**Table of density and volume per atom for crystals of space group R3 that contain oxygen**

I calculated the density and volume per atom of 14 crystals of space group R3 that contain oxygen with PET-MAD-S 1.6+D3(BJ), using UPET, and the table lists the results. Of the quantities listed, only the mean atomic mass is not a calculated value, because it is given by the formula.

```
crystal	density (g/cm³)	mean atomic mass (u)	volume per atom (Å³)
Ti3Cu2P6TeO24	3.5	26.89	12.6
LiSn2BiO6	7.3	54.93	12.4
Na2ZrMoO6	4.6	32.91	11.9
Na2HfMoO6	5.9	41.64	11.8
GaIn3O6	7.2	51.02	11.8
Na2TiMoO6	4.3	28.58	11.1
Sc3Ga3WO12	5.8	37.89	10.8
V2AgHO6	4.8	30.68	10.5
NaV2HO6	3.5	22.19	10.5
ScAl2BiO6	6.5	40.39	10.2
AlGa2InO6	6.3	37.72	10.0
ScAlO3	4.0	23.99	9.9
InCuSi2O6	5.7	33.05	9.6
V2CuHO6	4.8	26.24	9.1
```

A higher density mostly goes with a higher mean atomic mass in this table. The mean atomic mass of V2CuHO6 is lower than that of Na2TiMoO6 (26.24 u against 28.58 u), even though V2CuHO6 has the higher density (4.8 g/cm³ against 4.3 g/cm³). The lower density of Na2TiMoO6 comes from its larger volume per atom, 11.1 Å³ compared with 9.1 Å³ for V2CuHO6, which outweighs the heavier atoms.